**Electron affinity, ionisation energy and minimum direct gap in a set of films with (111) faces**

The table gives the electron affinity, ionisation energy and minimum direct gap of 18 films with (111) faces, all of which I computed at the HSE06@PBE level using GPAW. The geometries come from an earlier relaxation with PBEsol, not from the method used for the properties.

| crystal | crystal structure | film | electron affinity (eV) | ionisation energy (eV) | minimum direct gap (eV) |
|---|---|---|---|---|---|
| Rb2Se(111) | antifluorite | 9.2 Å | 1.154 | 3.7 | 2.7 |
| C(111) | diamond | 10.3 Å, H-capped | 0.695 | 4.2 | 3.5 |
| Na2O(111) | antifluorite | 9.6 Å | 1.349 | 4.3 | 3.0 |
| Na2Te(111) | antifluorite | 8.4 Å | 1.733 | 4.6 | 2.9 |
| Na2S(111) | – | 11 Å, Na at the surface | 1.424 | 4.8 | 3.4 |
| Si(111) | diamond | 15.7 Å, H-capped | 3.556 | 5.1 | 2.4 |
| Si4H(111) | – | 13 Å, H-capped, H at the surface | 3.496 | 5.1 | 2.5 |
| Li2Te(111) | antifluorite | 3.7 Å | 1.433 | 5.2 | 3.8 |
| Na4Li2S3(111) | – | 11 Å, Li at the surface | 2.178 | 5.9 | 3.7 |
| Na4Ag2S3(111) | – | 11 Å, Ag at the surface | 4.298 | 6.1 | 1.8 |
| Cs2TeI6(111) | Fm-3m | 6.7 Å | 3.867 | 6.2 | 2.4 |
| SnF2(111) | fluorite | 13.4 Å | 1.725 | 6.3 | 4.8 |
| Si4F(111) | – | 13 Å, H-capped, F at the surface | 5.446 | 6.9 | 2.2 |
| Cs2SnBr6(111) | Fm-3m | 18.7 Å | 4.544 | 7.1 | 2.5 |
| PbF2(111) | fluorite | 6.8 Å | 1.806 | 7.5 | 6.0 |
| CaClF(111) | – | 8 Å, F at the surface | 1.303 | 7.7 | 6.7 |
| CaCl2(111) | – | 8 Å, Cl at the surface | 1.732 | 8.3 | 7.0 |
| SrF2(111) | fluorite | 6.6 Å | 1.118 | 9.5 | 8.4 |

I observe a tendency for the electron affinity to decrease as the minimum direct gap increases, with some exceptions. Compare PbF2(111) and Rb2Se(111). The minimum direct gap of PbF2(111) is larger (6.0 eV against 2.7 eV), but its electron affinity is larger (1.806 eV against 1.154 eV), contrary to the tendency. I find another exception in CaCl2(111) and C(111). With 7.0 eV against 3.5 eV, CaCl2(111) has the larger minimum direct gap, but its electron affinity is larger than that of C(111), at 1.732 eV compared with 0.695 eV.